# Fermi velocity and density of crystals of space group R-3m

We worked through 17 crystals of space group R-3m in GPAW, computing the Fermi velocity and density of each with r2SCAN, and the results went into the table below.

| crystal | mean Fermi velocity (×10⁵ m/s) | density (g/cm³) |
|---|---|---|
| CaGa2 | 6.9 | 4.0 |
| TiVSi2 | 2.9 | 4.2 |
| ZrVN2 | 4.3 | 6.8 |
| In2TeS | 7.1 | 6.2 |
| HfW | 4.7 | 16.0 |
| PtGeO2 | 4.1 | 10.2 |
| RhRu | 6.3 | 12.3 |
| AlSb | 14.0 | 5.5 |
| Ru2N | 4.4 | 10.8 |
| VMoC2 | 5.3 | 7.3 |
| WMo | 7.0 | 14.3 |
| Zr2CN | 8.5 | 6.9 |
| LiBi | 10.1 | 7.4 |
| TiNbC2 | 6.5 | 6.4 |
| HfWC2 | 6.4 | 14.2 |
| TiMo | 4.2 | 7.4 |
| NbMo | 6.0 | 9.1 |

Between density and Fermi velocity we found no clear relation in this table. Averaged over the 3 crystals that contain tungsten, the density came to 14.8 g/cm³, and over the rest to 7.5 g/cm³. With almost equal densities (7.3 g/cm³ for VMoC2, 7.4 g/cm³ for LiBi), the two still differed clearly in Fermi velocity, 5.3 ×10⁵ m/s against 10.1 ×10⁵ m/s.